Here are degree of spin polarisation near the Fermi level and net spin moment per atom for 12 crystals of the Cu3Au type. None of these are measured. They were calculated with PBEsol in FLEUR.

\begin{tabular}{lrr}
\hline
crystal & degree of spin polarisation (\%) & net moment per atom (μB) \\
\hline
InNi3 & 41.1 & 0.156 \\
Ce3Sn & 35.2 & 0.486 \\
Ni3Pd & 78.8 & 0.589 \\
CrPt3 & 58.4 & 0.660 \\
TaFe3 & 40.4 & 0.713 \\
CoNi3 & 79.6 & 0.911 \\
MnPt3 & 29.5 & 1.045 \\
Co3Pt & 63.9 & 1.390 \\
Fe3Ni & 21.2 & 1.481 \\
Fe3Ge & 63.5 & 1.570 \\
GdPt3 & 2.7 & 1.760 \\
Fe3Pd & 69.5 & 2.083 \\
\hline
\end{tabular}

Sorting by net spin moment per atom gives no clear order in degree of spin polarisation near the Fermi level. The two look unrelated in this set. The degree of spin polarisation near the Fermi level ranges from 2.7 % for GdPt3 to 79.6 % for CoNi3.